## Listing of maximum gap near the Fermi level and substitution energy for point defects in crystals that contain oxygen

Runs with PBEsol in ABINIT give the maximum gap near the Fermi level and substitution energy of 9 point defects in crystals that contain oxygen shown below.

```
crystal    crystal structure                                                               defect  max. gap near the Fermi level (eV)  substitution energy (eV)
Ga2O3                   R-3c                                            Y-doped, cell of 40 atoms                               2.638                      -3.2
ZnBeO2                 I-42d                                           Al-doped, cell of 32 atoms                               2.798                      -1.2
MgZn3O4                 P3m1                                           Ga-doped, cell of 48 atoms                               0.744                      -0.2
Li2TaNbO6                 R3                                           Mg-doped, cell of 40 atoms                               3.272                       0.0
HfSn3O8                 P2/m                                           Bi-doped, cell of 24 atoms                               1.129                       2.7
TaNbO5                Pmc2_1                                           Cl-doped, cell of 28 atoms                               1.960                       2.8
AlGaO3                   R3c                                           Si-doped, cell of 40 atoms                               3.626                       3.4
SiO2                P4_2/mnm                                           Ge-doped, cell of 24 atoms                               4.420                       3.5
TiO2                P4_2/mnm  Ga-doped, +1.2% biaxial strain in the (001) plane, cell of 24 atoms                               1.903                       5.6
```

In this set, substitution energies do not follow maximum gaps near the Fermi level in any clear way. The substitution energy is highest for Ga-doped TiO2, at 5.6 eV, and lowest for Y-doped Ga2O3, at -3.2 eV.

The defect energies use the pure elements as the source and sink of atoms. The defects themselves are neutral.